### Crystals of space group C2/m, minimum direct gap and density

This entry collects 8 crystals of space group C2/m. For each one I list the minimum direct gap and density, calculated in VASP 6.6.1 at the r2SCAN+D4 level.

```
crystal,minimum direct gap (eV),density (g/cm³)
Zn3Bi2S2Cl8,3.187,4.49
GaSe,1.874,4.84
MgZnO2,3.071,5.36
Hg3Bi2S2Cl8,3.459,5.66
InSe,1.659,5.91
BiCl,0.846,6.43
BiI,0.986,6.74
BiBr,0.980,6.79
```

I get the lowest density for Zn3Bi2S2Cl8 (4.49 g/cm³) and the highest density for BiBr (6.79 g/cm³). The density and the minimum direct gap tend to move in opposite directions in this table, although a few rows break the pattern. Compare Hg3Bi2S2Cl8 and GaSe. The density of Hg3Bi2S2Cl8 is higher (5.66 g/cm³ against 4.84 g/cm³), and still its minimum direct gap is larger (3.459 eV against 1.874 eV). The series BiCl 6.43 g/cm³, BiBr 6.79 g/cm³, BiI 6.74 g/cm³ gives no steady trend in the density down the group.